## A table of crystals of the CsCl type with their Debye temperature, lattice parameter a and density

For 11 crystals of the CsCl type, the Debye temperature, lattice parameter a and density given below were calculated with PET-OMat-S using UPET.

| crystal | elastic Debye temperature (K) | a (Å) | density (g/cm³) |
|---|---|---|---|
| LaAl | 267.88 | 3.80 | 5.0 |
| LaZn | 186.10 | 3.76 | 6.4 |
| CaPd | 161.28 | 3.54 | 5.5 |
| ZrRu | 381.58 | 3.27 | 9.1 |
| TaW | 251.32 | 3.24 | 17.7 |
| HfRu | 347.05 | 3.24 | 13.6 |
| ZrNi | 206.95 | 3.21 | 7.6 |
| TiRu | 485.61 | 3.08 | 8.5 |
| ZnIr | 324.97 | 3.03 | 15.3 |
| FeRu | 426.04 | 2.96 | 10.1 |
| MnFe | 466.88 | 2.81 | 8.3 |

Comparing any two crystals, the one with the larger lattice parameter a usually has the lower Debye temperature. ZrRu and ZrNi go against this tendency: ZrRu has the larger lattice parameter a (3.27 Å against 3.21 Å), yet its Debye temperature, 381.58 K, is higher than that of ZrNi, 206.95 K. Averaged over the 4 crystals that contain ruthenium, the Debye temperature is 410.07 K. For the remaining crystals the mean is 266.48 K.